For 10 crystals that contain oxygen, the band gaps were calculated with LDA+U. The calculations were run in GPAW 26.7.0, and the results are collected in the table below. Structural relaxation preceded these calculations and was done with PBEsol. The mean atomic mass requires no calculation of the crystal. It is fixed by the composition.

| crystal | structure | band gap (eV) | mean atomic mass (u) |
|---|---|---|---|
| Zn2Co2TeSeO2 | P3m1 | 0.000 | 60.90 |
| NaSbO2 | R-3m | 0.228 | 44.19 |
| In2NiSnO6 | P-6m2 | 0.000 | 50.30 |
| Fe3O4 | Fd-3m | 0.000 | 33.08 |
| Ba2CuClO2 | R-3m | 2.814 | 67.61 |
| Mg4SiSnO8 | I-4 | 2.727 | 26.57 |
| TiFeBi2O6 | C2/m | 0.000 | 61.77 |
| TiV2WO8 | Pm | 0.000 | 38.47 |
| Ba2AuClO2 | R-3m | 2.211 | 89.85 |
| HfTiO4 | P-4m2 | 2.346 | 48.39 |

Knowing the band gap of a crystal in this table says little about its mean atomic mass.